**Table of volume per atom and density, crystals of space group Fmm2 that contain arsenic**

Calculations with SevenNet-l3i5 in SevenNet gave the volume per atom and density shown here. The set covers 9 crystals of space group Fmm2 that contain arsenic. Mean atomic mass is a property of the formula, not an output of the calculations.

| crystal | volume per atom (Å³) | density (g/cm³) | mean atomic mass (u) |
|---|---|---|---|
| Al2Ga2AsP3 | 21.431 | 3.499 | 45.16 |
| Al3InAs2P2 | 23.448 | 3.608 | 50.94 |
| Al2Ga2As3P | 22.879 | 4.075 | 56.14 |
| Mg6BiSbAs2 | 27.485 | 3.784 | 62.64 |
| Al2In2As3P | 25.696 | 4.357 | 67.42 |
| Ni8BiSbAs6 | 15.574 | 8.329 | 78.11 |
| Al2GaInSb2As2 | 28.265 | 4.640 | 78.98 |
| Li2In2Sn2Sb3As | 30.835 | 4.961 | 92.11 |
| TaMo3As4 | 16.704 | 9.549 | 96.06 |

A higher density usually goes with a higher mean atomic mass in this table. Compare Al2Ga2As3P and Mg6BiSbAs2. Al2Ga2As3P has the higher density, 4.075 g/cm³ against 3.784 g/cm³. Its mean atomic mass, 56.14 u, is still lower than the 62.64 u of Mg6BiSbAs2. The volume per atom is 27.485 Å³ for Mg6BiSbAs2 and 22.879 Å³ for Al2Ga2As3P. The extra room outweighs the heavier atoms. That is why Mg6BiSbAs2 is the less dense crystal. Split the table by whether the crystals contain aluminium. The 5 that do have a mean density of 4.036 g/cm³. The others have 6.656 g/cm³.